# Films with (001) faces compared by net spin moment per atom and density of states near the Fermi level

Calculated values of net spin moment per atom and density of states near the Fermi level are tabulated for 12 films with (001) faces. The method is PW91 and the program FLEUR. Before these calculations, the structures were relaxed with PBEsol.

| crystal | crystal structure | film | net moment per atom (μB) | DOS within 0.2 eV of the Fermi level (states/eV per atom) |
|---|---|---|---|---|
| Co2Ni2Cu(001) | – | 12 Å, Co at the surface | 0.9 | 1.11 |
| AlCo2Ru2(001) | – | 7 Å, Co at the surface | 1.1 | 1.59 |
| FeCo2Pt(001) | – | 9 Å, Fe at the surface | 1.7 | 0.94 |
| CoNi2CuPt(001) | – | 12 Å, Pt at the surface | 0.6 | 1.33 |
| CoWMo(001) | – | 13 Å, Co at the surface | 0.4 | 1.08 |
| Co2PtSi(001) | – | 9 Å, Si at the surface | 0.6 | 1.09 |
| Al4FeCo(001) | – | 13 Å, Fe at the surface | 0.3 | 0.69 |
| MnAlGe(001) | P4/nmm | 17.5 Å | 0.7 | 0.47 |
| FeCo(001) | Cmme | 7.9 Å | 2.2 | 1.30 |
| CoPt(001) | – | 9 Å, Pt at the surface | 1.2 | 1.25 |
| Ni(001) | fcc | 6.9 Å | 0.7 | 1.76 |
| MnSe(001) | – | 8 Å, Mn at the surface | 2.3 | 0.38 |

Of all the entries, MnSe(001) has the largest net spin moment per atom, at 2.3 μB. The smallest is that of Al4FeCo(001), at 0.3 μB. No clear link between the density of states near the Fermi level and the net spin moment per atom can be seen here.